## Calculated net spin moments per atom of crystals of three elements

Calculations with rVV10, run in VASP, provide the net spin moments per atom of the 12 crystals of three elements below. The formula gives the mean atomic mass directly. It is not an outcome of the calculations.

```
crystal          mean atomic mass (u)  net moment per atom (μB)
Hf3VS8 (P-3m1)                     70                     0.083
ReSn2S6 (P-3m1)                    68                     0.098
MnSbS3 (R-3)                       55                     0.000
Li2ReCl6 (R-3)                     46                     0.333
FeBrCl (P-3m1)                     57                     1.333
TiGaCl6 (R3)                       41                     0.125
VBN2 (P-6m2)                       22                     0.399
FeClO (P2/c)                       36                     0.000
PtMoSe4 (P2/m)                    101                     0.060
ReMoSe4 (P-6m2)                   100                     0.104
V3MoSe8 (P-6m2)                    73                     0.234
Ga2CoS4 (P-3m1)                    47                     0.143
```

No clear pattern connects the net spin moments per atom in this table with the mean atomic masses.